For 9 crystals that contain antimony, the density and volume per atom were calculated with PBE. The calculations were run in the unnamed plane-wave code, and the results are collected in the table.

<table>
<tr><th>crystal</th><th>structure</th><th>density (g/cm³)</th><th>volume per atom (Å³)</th></tr>
<tr><td>Al4B3Sb</td><td>C2/m</td><td>3.960</td><td>13.7</td></tr>
<tr><td>SbS3</td><td>Cu3Au type</td><td>4.775</td><td>18.9</td></tr>
<tr><td>Ge3Sb2</td><td>R-3m</td><td>6.414</td><td>23.9</td></tr>
<tr><td>ScInSbP3</td><td>P-6m2</td><td>4.311</td><td>24.0</td></tr>
<tr><td>CuSb3</td><td>Cu3Au type</td><td>7.350</td><td>24.2</td></tr>
<tr><td>Sb2S5</td><td>R-3m</td><td>3.415</td><td>28.0</td></tr>
<tr><td>Sb3S2</td><td>Pm-3m</td><td>5.062</td><td>28.2</td></tr>
<tr><td>RbGe2Sb3</td><td>P6/mmm</td><td>5.362</td><td>30.8</td></tr>
<tr><td>K2Sb</td><td>I4/mmm</td><td>2.811</td><td>39.4</td></tr>
</table>

The density cannot be told from the volume per atom here, since no clear relation between the two is found. For the densities on this page, the mean atomic mass (in u) is divided by the volume per atom (in Å³), and the result is multiplied by 1.6605 to express it in g/cm³.